Values of lattice parameter a and density are given for 15 crystals of space group P3m1 that contain hydrogen. They were obtained from PET-MAD-S 1.6 calculations run in UPET 0.3.1. The mean atomic mass is not a calculated result. It follows from the chemical formula.

| crystal | a (Å) | mean atomic mass (u) | density (g/cm³) |
|---|---|---|---|
| LiAgB2H8 | 4.2979 | 12.0 | 2.006 |
| KAgB2H8 | 4.4918 | 14.7 | 1.839 |
| CuAgB2H8 | 4.1168 | 16.8 | 2.963 |
| ZnAg2SiH8 | 4.5969 | 26.4 | 3.213 |
| KLaZnH6 | 5.2770 | 27.7 | 4.150 |
| ZnAg2GeH8 | 4.6107 | 30.2 | 3.671 |
| ZnAg2SnH8 | 4.7012 | 34.0 | 3.907 |
| SrAlSiH | 4.2221 | 35.9 | 3.139 |
| SrGaSiH | 4.1535 | 46.6 | 4.143 |
| SrAlGeH | 4.2451 | 47.1 | 4.028 |
| BaAlSiH | 4.3148 | 48.4 | 3.796 |
| SrGaGeH | 4.2093 | 57.7 | 4.997 |
| BaAlGeH | 4.3480 | 59.5 | 4.591 |
| BaGaGeH | 4.3274 | 70.2 | 5.480 |
| BaTlSiH | 4.5354 | 92.7 | 6.354 |

Extremes of lattice parameter a: maximum 5.2770 Å (KLaZnH6), minimum 4.1168 Å (CuAgB2H8). The density does not follow the lattice parameter a in any consistent way here.